Computed mean nearest-neighbour distance, elastic constant C11 and Young's modulus for crystals of space group P-3m1

For 14 crystals of space group P-3m1, the mean nearest-neighbour distance, elastic constant C11 and Young's modulus were calculated with PET-OMAD-S. The calculations were performed with UPET 0.3.1, and the results are collected in the table.

```
crystal       mean nearest-neighbour distance (Å)  C11 (GPa)  Young's modulus (GPa)
TaMoN2                                       2.19      531.2                 518.26
Ti3CN2                                       2.10      489.7                 431.10
ZrMo3C2N2                                    2.18      455.0                 408.88
HfTaC2                                       2.28      446.6                 373.19
Ti3Ta3Cu2Ru4                                 2.63      296.7                 119.34
Cu3Pt2                                       2.46      217.2                  59.87
TiAl                                         2.79      161.9                 141.56
Ge6SeS5                                      2.68      117.0                  92.98
CaCd2Sb2                                     2.93       82.2                  48.13
Sn3Te2S                                      3.01       79.8                  59.90
SrCd2Sb2                                     2.96       78.0                  42.82
BaCd2Sb2                                     2.99       72.2                  35.04
Rb2PdC2                                      2.15       35.0                  37.50
KAu3Se2                                      2.64       30.6                  17.61
```

The highest elastic constant C11 in the table is found for TaMoN2, at 531.2 GPa, and the lowest for KAu3Se2, at 30.6 GPa. In general, a higher Young's modulus is accompanied by a higher elastic constant C11. This trend is not followed by Ge6SeS5 and Cu3Pt2. For Ge6SeS5, the Young's modulus is 92.98 GPa and the elastic constant C11 is 117.0 GPa, while for Cu3Pt2 they are 59.87 GPa and 217.2 GPa. Thus the Young's modulus of Ge6SeS5 is higher, but its elastic constant C11 is lower.